The table below lists the minimum direct gaps I have calculated so far for 13 crystals that contain hafnium, using PBEsol in SIESTA 5.4.2. Before these calculations, the structures had been relaxed with PBE. Mean atomic masses follow from the formulas alone. They are not output of the calculations.

<table>
<tr><th>crystal</th><th>minimum direct gap (eV)</th><th>mean atomic mass (u)</th></tr>
<tr><td>HfS2 (P4_2/nmc)</td><td>0.6</td><td>80.87</td></tr>
<tr><td>HfSnPb2O6 (P4/mmm)</td><td>2.2</td><td>80.76</td></tr>
<tr><td>Ba2Hf3PbO9 (P4/mmm)</td><td>3.4</td><td>77.42</td></tr>
<tr><td>HfWO5 (Pmc2_1)</td><td>2.4</td><td>63.19</td></tr>
<tr><td>ZrHf3O8 (Pmm2)</td><td>4.4</td><td>62.89</td></tr>
<tr><td>ZrHf3O8 (P4/mmm)</td><td>3.4</td><td>62.89</td></tr>
<tr><td>ZrHfO4 (Pmmn)</td><td>4.1</td><td>55.62</td></tr>
<tr><td>Y2HfO5 (Cmcm)</td><td>4.4</td><td>54.54</td></tr>
<tr><td>Zr3HfO8 (Amm2)</td><td>4.1</td><td>48.35</td></tr>
<tr><td>Zr3HfO8 (P-4m2)</td><td>4.0</td><td>48.35</td></tr>
<tr><td>Zr2HfTiO8 (P-4m2)</td><td>2.3</td><td>44.73</td></tr>
<tr><td>ZrHfSi2O8 (I-4m2)</td><td>4.8</td><td>37.82</td></tr>
<tr><td>MgHfSi2O7 (C2)</td><td>4.7</td><td>33.72</td></tr>
</table>

Of the crystals in the table, ZrHfSi2O8 has the largest minimum direct gap (4.8 eV) and HfS2 the smallest minimum direct gap (0.6 eV). On the whole, a smaller minimum direct gap is mostly found in the crystals whose mean atomic mass is higher.

I note an exception in ZrHf3O8 (Pmm2) compared with Zr2HfTiO8: its mean atomic mass is higher (62.89 u versus 44.73 u), while its minimum direct gap is larger (4.4 eV versus 2.3 eV). Although HfWO5 (63.19 u) and ZrHf3O8 (Pmm2) (62.89 u) are nearly equal in mean atomic mass, they differ clearly in minimum direct gap, with 2.4 eV and 4.4 eV respectively.